For 14 crystals that contain indium we calculated the net spin moment per atom, band gap on the k-point mesh and formation energy with PBE+U, using VASP, and the results are collected in the table below. Gaps under 0.1 eV are given as zero. The mean atomic mass is not a result of the calculations but follows directly from the formula.

```
crystal      structure  net moment per atom (μB)  gap on the k-point mesh (eV)  formation energy (eV/atom)  mean atomic mass (u)
EuIn6Fe6          Immm                      0.41                           0.0                        0.04                 90.46
Sr2InNiO5         Ima2                      0.11                           0.0                       -2.22                 47.64
GdZn2In4Cu6       Immm                      0.00                           0.0                       -0.16                 86.81
V3In2SnO8           Cc                      0.00                           0.0                       -2.02                 44.94
Eu2In16Pt7        Cmmm                      0.57                           0.0                       -0.49                140.26
Zn2In2Co2O7   P6_3/mmc                      0.00                           0.5                       -1.65                 45.40
InCo7O12          Im-3                      0.10                           0.7                       -1.26                 35.97
CrIn2O5           Cmcm                      0.25                           0.8                       -1.92                 45.20
MnIn2O4         spinel                      0.00                           1.1                       -2.00                 49.80
Rb2InFeO4       P2_1/m                      0.00                           1.7                       -1.76                 50.70
Na2InFeF7         Imma                      0.00                           2.0                       -2.85                 31.78
Ca3InCoO6         R-3c                      0.00                           2.6                       -2.58                 35.45
Na2InNiF7         Imma                      0.00                           3.9                       -2.80                 32.04
HfMnInF7          Cmcm                      0.50                           4.2                       -3.39                 48.12
```

The formation energy tends to run against the band gap on the k-point mesh, being lower for most crystals whose band gap on the k-point mesh is larger. A counterexample is InCo7O12, whose band gap on the k-point mesh (0.7 eV) is larger than that of Sr2InNiO5 (0.0 eV) but whose formation energy (-1.26 eV/atom) is higher than the value for Sr2InNiO5 (-2.22 eV/atom). A further case is Zn2In2Co2O7 compared with V3In2SnO8: the band gap on the k-point mesh of Zn2In2Co2O7 is larger (0.5 eV against 0.0 eV), and still its formation energy of -1.65 eV/atom is higher than the -2.02 eV/atom found for V3In2SnO8. Averaged over the 3 crystals that contain fluorine, the band gap on the k-point mesh is 3.4 eV, whereas the remaining crystals average 0.7 eV.